VASP calculations with PBE give the density and volume per atom of the 12 crystals that contain manganese listed here.

```
crystal       structure  density (g/cm³)  volume per atom (Å³)
YbMnCrBi2          P3m1             8.67                 26.73
Mn2FeTe3            R32             7.20                 21.08
MnNiCl4            Cmmm             3.41                 20.74
Ba2MnHgO4        P4/mmm             6.29                 19.62
MnPtSi     half-Heusler             9.43                 16.33
MnAl6              Cmcm             3.35                 15.34
HfMn4Al8         I4/mmm             5.56                 14.12
MnZnSn2O6            R3             6.18                 12.20
MnCo9PdPt          P3m1            10.27                 11.95
Mn2Ni3Cu3         P-4m2             8.28                 11.95
MnNi3            P4/mmm             8.58                 11.18
MnFeB2             Amm2             6.72                  8.18
```

The volume per atom ranges from 8.18 Å³ for MnFeB2 to 26.73 Å³ for YbMnCrBi2. Volume per atom and density show no clear relation in this table. The density in g/cm³ is 1.6605 times the mean atomic mass in u divided by the volume per atom in Å³. Similar volume per atom (21.08 Å³ for Mn2FeTe3, 20.74 Å³ for MnNiCl4) does not imply similar density here: 7.20 g/cm³ against 3.41 g/cm³.

PBE usually yields slightly larger volumes than measured, hence slightly low densities.